Calculated product of resistivity and mean free path and density of states near the Fermi level (method r2SCAN, code unnamed) are tabulated for 13 crystals that contain ruthenium. No calculation is involved in the mean atomic mass. It is fixed by the formula.

| crystal | resistivity × mean free path (×10⁻¹⁶ Ω m²) | DOS within 0.2 eV of the Fermi level (states/eV per atom) | mean atomic mass (u) |
|---|---|---|---|
| CuRuW2 (I4/mmm) | 9.966 | 0.751 | 133 |
| TiTa3Ru2 (P4/mmm) | 17.548 | 0.608 | 132 |
| Ta2CuRu (I4/mmm) | 8.430 | 0.665 | 132 |
| RuMo2 (I4/mmm) | 5.054 | 1.136 | 98 |
| AlRu3 (Immm) | 7.762 | 0.888 | 83 |
| BaRu2P2 (I4/mmm) | 23.210 | 0.320 | 80 |
| Al3AuRu2 (P4/mmm) | 15.229 | 0.208 | 80 |
| NiRuGe (P4/nmm) | 18.085 | 0.522 | 77 |
| TiAl2Ru3 (P-3m1) | 10.943 | 0.555 | 68 |
| V5Ru (Cmmm) | 6.417 | 0.967 | 59 |
| Al3Ni2Ru (P4/mmm) | 11.713 | 0.333 | 50 |
| Al4CuRu (I422) | 9.664 | 0.459 | 45 |
| NiRuSi4 (P4/mmm) | 12.870 | 0.345 | 45 |

Across the table, the density of states near the Fermi level largely falls as the product of resistivity and mean free path rises. TiTa3Ru2 and Al3Ni2Ru do not follow this: TiTa3Ru2 has the larger product of resistivity and mean free path (17.548 ×10⁻¹⁶ Ω m² against 11.713 ×10⁻¹⁶ Ω m²), but its density of states near the Fermi level is higher (0.608 states/eV per atom against 0.333 states/eV per atom). The product of resistivity and mean free path ranges from 5.054 ×10⁻¹⁶ Ω m² for RuMo2 to 23.210 ×10⁻¹⁶ Ω m² for BaRu2P2.